The table lists the density of states near the Fermi level, surface energy and work function of 6 films with (001) faces that contain molybdenum, calculated with LDA in SIESTA 5.4.2.

```
crystal	crystal structure	film	DOS within 0.2 eV of the Fermi level (states/eV per atom)	surface energy (J/m²)	work function (eV)
Nb2WMo2(001)	C2/m	8.2 Å	1.01	3.6	3.768
WMo2(001)	Fmmm	20.0 Å	0.69	3.4	4.535
W2Mo(001)	Fmmm	13.4 Å	0.63	3.7	4.740
Pt2Mo(001)	Immm	8.3 Å	0.89	3.1	5.428
MoB(001)	Cmcm	7.7 Å	0.67	4.1	4.440
PtMo(001)	Pmma	19.6 Å	0.77	2.8	5.264
```

- Crystals with a higher surface energy mostly have a smaller work function.
- One exception is W2Mo(001) against Nb2WMo2(001): W2Mo(001) has the higher surface energy (3.7 J/m² against 3.6 J/m²), yet its work function is larger (4.740 eV against 3.768 eV).
- The extremes of work function are 5.428 eV for Pt2Mo(001) and 3.768 eV for Nb2WMo2(001).
- Averaged over the 3 crystals that contain tungsten, the work function is 4.348 eV. Over the remaining crystals it is 5.044 eV.